**Bulk moduli of crystals that contain titanium**

I calculated the bulk moduli of 9 crystals that contain titanium with rigid-ion Morse, using LAMMPS, and the table lists the results. Unlike the other columns, the mean atomic mass comes from the formula and not from any calculation.

```
crystal,structure,bulk modulus (GPa),mean atomic mass (u)
BaSr2Ti3O9,P-3m1,166.5,40.0
Ba2SrCaTi4O12,I4/mmm,167.0,39.3
BaTiFe2O6,R3,153.1,39.3
TiSiO4,Fmmm,98.5,23.3
TiSi2SnO8,P-4m2,102.7,29.2
Ti2GeSnO8,P3,52.6,34.6
TiSnO4,I-4m2,178.0,38.4
Zr2TiSi3O12,P2,41.1,28.1
TiZnO3,C2/m,150.0,32.2
```

I see a general tendency for the bulk modulus to be higher in crystals whose mean atomic mass is higher. The tendency does not hold for BaSr2Ti3O9 and TiSnO4: with 40.0 u the mean atomic mass of BaSr2Ti3O9 is higher than the 38.4 u of TiSnO4, while the bulk modulus of BaSr2Ti3O9, 166.5 GPa, is lower than that of TiSnO4, 178.0 GPa. Likewise, Ti2GeSnO8 runs against the tendency when set beside TiSi2SnO8: its mean atomic mass is higher (34.6 u against 29.2 u), while its bulk modulus is lower (52.6 GPa against 102.7 GPa). Whether all of these crystals can actually be made is not something such calculations reveal, and some exist only on paper.